Volume per atom, maximum atomic spin moment and formation energy of crystals that contain cadmium

This section reports the volume per atom, maximum atomic spin moment and formation energy of 10 crystals that contain cadmium. The values were computed at the PBE+U level using VASP 6.6.1. The mean atomic mass is determined by the formula and does not depend on the calculations.

```
crystal,structure,mean atomic mass (u),volume per atom (Å³),max. spin moment of an atom (μB),formation energy (eV/atom)
Eu5Zn3Cd2,P4/mmm,118.1,29.75,6.8,-0.27
Eu6Mg15Cd8C,Fm-3m,72.9,25.62,6.7,-0.09
V2CdHgO7,Ima2,47.9,12.25,0.0,-1.87
Cd2FeRuO6,Cmcm,47.8,17.59,4.2,-1.27
Sr3Mn4CdO8,Pmmm,45.2,14.29,4.3,-2.15
Zn7CdNi2O10,P3m1,42.4,12.65,1.7,-1.49
VCdNiO4,Cmcm,40.9,13.17,1.8,-1.72
Cr3Cd2O8,P-1,39.1,12.03,2.1,-1.84
NaCdFeF6,P321,33.9,14.21,4.4,-2.72
CdNi2P2O8,Fddd,32.3,12.13,1.8,-2.07
```

The formation energy ranges from −2.72 eV/atom for NaCdFeF6 to −0.09 eV/atom for Eu6Mg15Cd8C. Crystals with a higher mean atomic mass tend to have a higher formation energy as well. V2CdHgO7 and Zn7CdNi2O10 run against this tendency. V2CdHgO7 has the higher mean atomic mass (47.9 u against 42.4 u), yet its formation energy is lower (−1.87 eV/atom against −1.49 eV/atom). A mean formation energy of −1.77 eV/atom is found for the 7 crystals that contain oxygen. The rest of the table gives a mean of −1.03 eV/atom.